# A look at the formation energies of crystals of space group Cm that contain nitrogen

For this comparison I took 10 crystals of space group Cm that contain nitrogen and calculated their formation energies with PBE, using VASP. The mean atomic mass is not a result of the calculations. I read it off the formula.

```
crystal      formation energy (eV/atom)  mean atomic mass (u)
Al2In6SbN7                      -0.0129                  60.2
Ga3In3As2N4                     -0.0471                  63.3
Al2In6AsN7                      -0.0996                  57.2
Al2In6PN7                       -0.1292                  54.5
Ga5AsP2N2                       -0.2497                  51.3
Ga5AsN4                         -0.2591                  48.0
Al3Ga5N8                        -0.8172                  33.9
ScB2N3                          -1.0111                  18.1
ZrTaNbN3                        -1.2921                  67.9
Zr2Hf3TiN6                      -1.7453                  70.8
```

The highest formation energy in the table belongs to Al2In6SbN7, at -0.0129 eV/atom, and the lowest to Zr2Hf3TiN6, at -1.7453 eV/atom. There is no obvious pattern connecting the formation energy with the mean atomic mass in this set. Here only one element changes, going down a group, and the formation energy climbs at each step: Al2In6PN7 -0.1292 eV/atom, Al2In6AsN7 -0.0996 eV/atom, Al2In6SbN7 -0.0129 eV/atom.